# Maximum atomic spin moment, formation energy and volume per atom of crystals of space group P4/nmm: calculated values

Listed below are 13 crystals of space group P4/nmm with their maximum atomic spin moment, formation energy and volume per atom, calculated in VASP at the PBE+U level. Unlike the other columns, the mean atomic mass comes directly from the formula.

| crystal | max. spin moment of an atom (μB) | formation energy (eV/atom) | mean atomic mass (u) | volume per atom (Å³) |
|---|---|---|---|---|
| GdPdPtAs2 | 6.91 | -0.762 | 122 | 19.5 |
| CsLaVO4 | 1.00 | -2.900 | 55 | 16.4 |
| CsLaCrO4 | 2.10 | -2.639 | 55 | 16.2 |
| EuIr2Pb2 | 6.74 | -0.035 | 190 | 24.4 |
| GdOs2As2 | 6.91 | -0.352 | 138 | 18.3 |
| NaLaMnO4 | 2.97 | -2.583 | 40 | 13.0 |
| EuCoNiBi2 | 6.73 | -0.166 | 138 | 22.5 |
| CsRbNi2F8 | 2.30 | -2.350 | 41 | 15.7 |
| EuZn2Ge2 | 6.73 | -0.387 | 86 | 20.5 |
| EuPd3P | 6.71 | -0.799 | 100 | 18.8 |
| Ca2MnO3F | 3.78 | -3.007 | 29 | 13.0 |
| MnPb2O3F | 3.89 | -1.865 | 77 | 15.0 |
| Li2VMnO5 | 4.04 | -2.198 | 22 | 11.6 |

Ordering the crystals by maximum atomic spin moment shows that the formation energy is generally higher where the maximum atomic spin moment is larger. Compared with EuCoNiBi2, GdPdPtAs2 has a larger maximum atomic spin moment (6.91 μB against 6.73 μB) but a formation energy that is lower (-0.762 eV/atom against -0.166 eV/atom). This pair runs against the tendency. A mean maximum atomic spin moment of 1.80 μB is found for the 3 crystals that contain caesium, compared with 5.54 μB for the rest.